The table lists minimum optical phonon frequency, mean nearest-neighbour distance, maximum zone-centre phonon frequency without LO shift and density for 7 crystals of three elements, all calculated with PET-OMat-S in UPET 0.3.1.

```
crystal	min. optical phonon at Γ (cm⁻¹)	mean nearest-neighbour distance (Å)	max. phonon at Γ, no LO shift (cm⁻¹)	density (g/cm³)
TiAlCu2 (P4mm)	170.2	2.5623	296.03	6.04
MnBiO3 (R3)	81.6	2.0812	494.10	8.03
Li2VTe2 (P-4m2)	63.8	2.7668	326.77	3.98
RbLaS2 (R-3m)	62.7	3.0442	234.06	3.85
CaCu2Sb2 (P-3m1)	37.3	2.7082	195.19	5.86
In4Se3S (Pm-3m)	11.1	2.9363	132.84	5.97
Fe2CoPd (P3m1)	-53.0	2.5339	248.07	9.13
```

Looking down the minimum optical phonon frequency column, the values run from −53.0 cm⁻¹ for Fe2CoPd to 170.2 cm⁻¹ for TiAlCu2. Crystals with a higher minimum optical phonon frequency tend to have a higher maximum zone-centre phonon frequency without LO shift as well, though not in every case. An exception is CaCu2Sb2 against Fe2CoPd. Its minimum optical phonon frequency is higher (37.3 cm⁻¹ against −53.0 cm⁻¹), yet its maximum zone-centre phonon frequency without LO shift is lower (195.19 cm⁻¹ against 248.07 cm⁻¹).

In this table, a minus sign on a phonon frequency means that the frequency is imaginary, and with such a mode the structure cannot be stable in its present form.